# Results for films with (100) faces: mean nearest-neighbour distance and work function

We ran revPBE calculations in SIESTA 5.4.2 for 11 films with (100) faces, and the table shows the resulting mean nearest-neighbour distance and work function.

| crystal | crystal structure | film | mean nearest-neighbour distance (Å) | work function (eV) |
|---|---|---|---|---|
| HfNi2Si2(100) | I4/mmm | 7.5 Å | 2.3758 | 4.322 |
| LaCuSbO(100) | P4/nmm | 8.2 Å | 2.4408 | 2.685 |
| Pt2Si(100) | I4/mmm | 9.9 Å | 2.4775 | 4.905 |
| NiCuAuPt3(100) | – | 9 Å, Ni at the surface | 2.5817 | 4.432 |
| InCuAuPt3(100) | – | 9 Å, In at the surface | 2.7039 | 4.198 |
| CuAgAuPt3(100) | – | 9 Å, Ag at the surface | 2.7130 | 4.369 |
| CuAu2Pt3(100) | – | 9 Å, Au at the surface | 2.7190 | 4.863 |
| Ba3SrLa(100) | – | 11 Å, La at the surface | 3.9948 | 1.195 |
| Ba3SrCa(100) | – | 11 Å, Ca at the surface | 4.0413 | 1.072 |
| Ba4Sr(100) | – | 11 Å, Ba at the surface | 4.1266 | 0.564 |
| CsBa3Sr(100) | – | 11 Å, Cs at the surface | 4.1952 | 0.523 |

The work function spans from 0.523 eV for CsBa3Sr(100) up to 4.905 eV for Pt2Si(100). Looking at mean nearest-neighbour distance and work function side by side, most crystals with a larger mean nearest-neighbour distance show a smaller work function.

One exception is CuAu2Pt3(100). Its mean nearest-neighbour distance is larger than that of LaCuSbO(100) (2.7190 Å against 2.4408 Å), yet its work function is larger (4.863 eV against 2.685 eV). Of the crystals in the table, 4 contain strontium. Their mean work function is 0.839 eV, while the rest average 4.253 eV. Although LaCuSbO(100) and Pt2Si(100) match closely in mean nearest-neighbour distance, at 2.4408 Å and 2.4775 Å, they differ clearly in work function, at 2.685 eV and 4.905 eV.